# Lattice parameter a and formation energy across crystals of space group P4/mbm that contain arsenic

We ran PBE in VASP 6.6.1 on 9 crystals of space group P4/mbm that contain arsenic. What came out is the lattice parameter a and formation energy you see in the table. Everything is calculated except the mean atomic mass. That one you read off the formula.

```
crystal       a (Å)  mean atomic mass (u)  formation energy (eV/atom)
Dy9Ni2As4     13.23                125.30                       -0.89
Y9Co2As4      13.22                 81.18                       -0.85
Zr7Hf2Co2As4  12.32                 94.21                       -0.82
Dy4Zr5Ni2As4  12.68                101.55                       -0.81
Er4Zr5Co2As4  12.65                102.85                       -0.77
Hf9Co2As4     12.31                134.93                       -0.73
Tm4Zr5Fe2As4  12.65                102.88                       -0.69
V9Co2As4      11.11                 58.40                       -0.25
Zn2Ni5B2As     8.71                 52.08                       -0.19
```

- Put the formation energy next to the lattice parameter a. Mostly, when one goes up, the other goes down.
- Here's an exception. The formation energy of Er4Zr5Co2As4, -0.77 eV/atom, is higher than the -0.82 eV/atom of Zr7Hf2Co2As4. Even so, the lattice parameter a of Er4Zr5Co2As4 is larger: 12.65 Å, where Zr7Hf2Co2As4 has 12.32 Å.
- The lattice parameter a runs from 8.71 Å for Zn2Ni5B2As up to 13.23 Å for Dy9Ni2As4.